**On the formation energy and lattice parameter c of crystals of space group P31m that contain sulfur**

Each of the 10 crystals of space group P31m that contain sulfur in the table has been treated with PET-OMAD-S in UPET, and the formation energy and lattice parameter c given there are the results of these calculations.

<table>
<tr><th>crystal</th><th>formation energy (eV/atom)</th><th>c (Å)</th></tr>
<tr><td>Zn2CdSn3Se3S3</td><td>-0.399</td><td>7.98</td></tr>
<tr><td>Zn3Hg3TeSe2S3</td><td>-0.408</td><td>6.75</td></tr>
<tr><td>Cd6Te2SeS3</td><td>-0.503</td><td>7.07</td></tr>
<tr><td>Cd6TeSe2S3</td><td>-0.548</td><td>6.97</td></tr>
<tr><td>MgZn5Te3S3</td><td>-0.591</td><td>6.76</td></tr>
<tr><td>Zn6Te2SeS3</td><td>-0.603</td><td>6.57</td></tr>
<tr><td>Cd6SeS5</td><td>-0.621</td><td>6.77</td></tr>
<tr><td>MgZn3Cd2Se3S3</td><td>-0.739</td><td>6.69</td></tr>
<tr><td>Na2LiGa3Se3S3</td><td>-0.798</td><td>6.66</td></tr>
<tr><td>Mg3Zn2CdSe3S3</td><td>-1.017</td><td>6.57</td></tr>
</table>

- Within this set, Zn2CdSn3Se3S3 shows the highest formation energy and Mg3Zn2CdSe3S3 the lowest.
- Where the formation energy is higher, the lattice parameter c is usually larger too.
- Counter to this trend, the formation energy of Zn3Hg3TeSe2S3 (-0.408 eV/atom) is higher than that of Cd6TeSe2S3 (-0.548 eV/atom), and yet the lattice parameter c of Zn3Hg3TeSe2S3 (6.75 Å) is smaller than that of Cd6TeSe2S3 (6.97 Å).
- Of the crystals listed, 3 contain magnesium. Their mean formation energy is -0.782 eV/atom, against -0.554 eV/atom for the remainder.